Calculated mean nearest-neighbour distance, minimum direct gap and density of crystals that contain iodine

For 6 crystals that contain iodine, the table gives the mean nearest-neighbour distance, minimum direct gap and density as obtained from PW91 calculations carried out with VASP.

```
crystal          structure  mean nearest-neighbour distance (Å)  minimum direct gap (eV)  density (g/cm³)
Cs4PbI6               R-3c                                 3.52                    3.431             4.17
SrI2              fluorite                                 3.49                    3.168             4.33
CsSnI3    cubic perovskite                                 3.41                    0.481             4.21
CsGeI2Br              Pmmm                                 3.15                    1.876             4.42
Na3LiI4              P-43m                                 2.92                    3.869             2.85
CuI            zinc blende                                 2.63                    1.143             5.64
```

Of the crystals listed, Na3LiI4 has the largest minimum direct gap, 3.869 eV, and CsSnI3 the smallest, 0.481 eV. The density and the minimum direct gap run roughly against each other: a higher density usually comes with a smaller minimum direct gap. CsGeI2Br and CsSnI3 go against this trend. CsGeI2Br has the higher density of the two (4.42 g/cm³ against 4.21 g/cm³), yet its minimum direct gap, 1.876 eV, is larger than that of CsSnI3, 0.481 eV.

With PW91, calculated volumes usually come out slightly too large, and the densities correspondingly slightly too low.